### Phosphorus vacancies: maximum shift of a host atom and outward shift of the neighbours

Below are 18 phosphorus vacancies with their maximum shift of a host atom and outward shift of the neighbours. Each value was computed in VASP at the PBE level.

```
crystal,crystal structure,defect,max. shift of a host atom (Å),mean outward shift of neighbours (Å)
Rh2P,antifluorite,"P vacancy, cell of 23 atoms",0.03,0.03
Ta2Nb2AsP3,Cm,"P vacancy (site 3 of 3), cell of 23 atoms",0.06,0.02
Ca3Ag3AsP2,P-6,"P vacancy (next to 6 Ag and 3 Ca), cell of 26 atoms",0.09,-0.06
BP,I-4m2,"P vacancy, +1.6% biaxial strain in the (001) plane, cell of 31 atoms",0.18,0.18
AlGa2P3,P3m1,"P vacancy (site 4 of 6), cell of 35 atoms",0.20,-0.19
AlGa3As2P2,R3m,"P vacancy (site 2 of 2), cell of 31 atoms",0.29,-0.07
Li2ZnCdP2,R3m,"P vacancy (next to 3 Cd, 4 Li and 1 Zn), cell of 23 atoms",0.29,-0.03
In2PN,R3m,"P vacancy (site 2 of 2), cell of 31 atoms",0.31,-0.09
Al2AsP,R3m,"P vacancy (site 2 of 2), cell of 31 atoms",0.48,-0.13
Al3As2P,P3m1,"P vacancy, cell of 23 atoms",0.50,-0.15
GaIn4AsP4,R3m,"P vacancy (site 2 of 4), cell of 29 atoms",0.56,-0.25
In2AsP,Cm,"P vacancy (site 2 of 3), cell of 23 atoms",0.56,-0.13
Al4InAs2P3,Cm,"P vacancy (site 3 of 3), cell of 29 atoms",0.57,-0.13
In3As2P,P3m1,"P vacancy, cell of 23 atoms",0.64,-0.16
AlIn5P6,P3m1,"P vacancy (site 3 of 6), cell of 35 atoms",0.71,-0.07
Al5InAs3P3,Cm,"P vacancy (site 1 of 3), cell of 23 atoms",0.89,-0.12
GaB3P4,P-43m,"P vacancy, cell of 31 atoms",1.05,-0.14
ZrP2H2O6,–,"P vacancy, sheet, cell of 32 atoms",1.58,-0.47
```

Top of the range in maximum shift of a host atom: the P vacancy in ZrP2H2O6, 1.58 Å. Bottom: the P vacancy in Rh2P, 0.03 Å. In most cases, where the outward shift of the neighbours is larger, the maximum shift of a host atom is smaller. Compare the P vacancy in AlIn5P6 and the P vacancy in AlGa2P3. The P vacancy in AlIn5P6 has the larger outward shift of the neighbours, -0.07 Å against -0.19 Å. Its maximum shift of a host atom, 0.71 Å, is still larger than the 0.20 Å of the P vacancy in AlGa2P3.